Listed below are the band gaps of 7 crystals that contain indium, as calculated with LDA in GPAW. The geometries come from an earlier relaxation with PBEsol. Of the listed quantities, only the mean atomic mass is not a calculated result, since the formula fixes it.

| crystal | structure | mean atomic mass (u) | band gap (eV) |
|---|---|---|---|
| InSe | I4/mcm | 96.90 | 0.0 |
| GaIn2Sb2P | Imm2 | 95.64 | 0.0 |
| YGa4InN6 | Cm | 47.22 | 1.3 |
| YScIn2N4 | Pmm2 | 52.44 | 1.4 |
| YSc2InN4 | P2/m | 43.71 | 0.7 |
| Zr2InAu2 | P4/mbm | 138.24 | 0.0 |
| AlIn4As2P3 | Cm | 72.90 | 0.5 |

Of the entries, 3 contain yttrium. Their mean band gap is 1.1 eV, while the remaining crystals average 0.1 eV. Sorting by band gap brings out a trend: the mean atomic mass is mostly lower where the band gap is larger, even if not in every case. Against this tendency, YScIn2N4 has a larger band gap than YSc2InN4 (1.4 eV against 0.7 eV) but a higher mean atomic mass (52.44 u against 43.71 u). Compared with measurements, band gaps from LDA are usually too small. Not all of the crystals here are known to be makeable, and calculations like these cannot show it. Some exist only on paper.